### Effective electron mass, effective hole mass and density across crystals that contain tin

Effective electron mass, effective hole mass and density, calculated with PBE+D3 in VASP, for 6 crystals that contain tin. Values are below.

| crystal | structure | electron mass (mₑ) | hole mass (mₑ) | density (g/cm³) |
|---|---|---|---|---|
| Cd3Sn3Se5S | P3m1 | 0.7 | 0.8 | 4.86 |
| SrSnO3 | Pnma | 0.4 | 2.0 | 6.22 |
| Cs2Sn2Br3Cl3 | P4mm | 0.1 | 0.1 | 3.80 |
| Cs2Sn2Br3Cl3 | Pmmm | 0.1 | 0.1 | 3.80 |
| MgCdSn2O6 | R3 | 0.2 | 2.3 | 6.30 |
| SnSeS | P3m1 | 0.4 | 0.7 | 5.09 |

Most crystals here follow one pattern. The larger the effective hole mass, the higher the density. A few break it. Not all pairs follow. For Cd3Sn3Se5S, effective hole mass is 0.8 mₑ and density is 4.86 g/cm³. For SnSeS, effective hole mass is 0.7 mₑ and density is 5.09 g/cm³. So the larger effective hole mass comes with the lower density here.